### Results for crystals of space group R32: formation energies

Using VASP with PBEsol, I obtained the formation energies of 15 crystals of space group R32, listed in the table below. The column with the mean atomic mass is determined by the formula of each crystal rather than by the calculations.

| crystal | formation energy (eV/atom) | mean atomic mass (u) |
|---|---|---|
| ZnIn5 | 0.0780 | 106.58 |
| Ag3SBr | -0.1486 | 87.11 |
| Nb3V3Si2 | -0.4208 | 60.96 |
| NaLiTa2Se6 | -0.6961 | 86.57 |
| BaSr2Pt3Sb3 | -0.9212 | 140.34 |
| Zr2CdHgS6 | -0.9824 | 68.78 |
| LiAgSb2O6 | -1.3551 | 45.43 |
| GaBiO3 | -1.4540 | 65.34 |
| CuSiO3 | -1.7644 | 27.93 |
| LaIn2BiO6 | -1.9658 | 67.35 |
| CaZrRu2O6 | -1.9777 | 42.94 |
| SrTiFe2O6 | -2.0361 | 34.32 |
| LiTa2AgO6 | -2.3956 | 57.27 |
| SrZrGa2O6 | -2.4947 | 41.43 |
| LaTi2PbO6 | -2.9130 | 53.78 |

- ZnIn5 has the highest formation energy in the table, at 0.0780 eV/atom, while the lowest formation energy, -2.9130 eV/atom, belongs to LaTi2PbO6.
- Looking at the mean atomic masses and formation energies together, a higher mean atomic mass is mostly accompanied by a higher formation energy.
- The tendency does not hold for LaTi2PbO6 and CuSiO3. The mean atomic mass of LaTi2PbO6 is higher (53.78 u, against 27.93 u for CuSiO3). Its formation energy is lower (-2.9130 eV/atom, against -1.7644 eV/atom).
- The comparison of Zr2CdHgS6 with Nb3V3Si2 gives another exception. The mean atomic mass of Zr2CdHgS6, 68.78 u, is higher than the 60.96 u of Nb3V3Si2, whereas the formation energy of Zr2CdHgS6, -0.9824 eV/atom, is lower than the -0.4208 eV/atom of Nb3V3Si2.